This screening covers 7 films that contain aluminium. For each crystal, the ionisation energy, electron affinity and minimum direct gap were computed at the r2SCAN level using VASP 6.6.1. The geometries used here come from an earlier relaxation with PBEsol.

```
crystal         crystal structure    film  ionisation energy (eV)  electron affinity (eV)  minimum direct gap (eV)
AlInB2Sb4(010)                 Cm   8.1 Å                   4.838                     4.4                      0.6
AlIn4As5(100)               I-4m2   6.4 Å                   5.147                     4.6                      1.0
AlGaPN(11-20)                P3m1   8.7 Å                   5.161                     4.0                      1.1
Al2GaAs3(100)               I-4m2   8.0 Å                   5.518                     4.1                      1.9
AlN(110)              zinc blende   7.7 Å                   5.706                     2.9                      3.2
Al2AsP(11-20)                 R3m  17.7 Å                   5.749                     4.4                      1.7
AlAs(11-20)              wurtzite   8.0 Å                   5.812                     3.8                      2.0
```

In this table, the minimum direct gap mostly falls as the electron affinity rises. A few crystals may depart from this. Compare AlIn4As5(100) with AlInB2Sb4(010). The electron affinity is 4.6 eV for AlIn4As5(100) and 4.4 eV for AlInB2Sb4(010). The minimum direct gap, however, is 1.0 eV for AlIn4As5(100) and 0.6 eV for AlInB2Sb4(010), so that of AlIn4As5(100) is larger.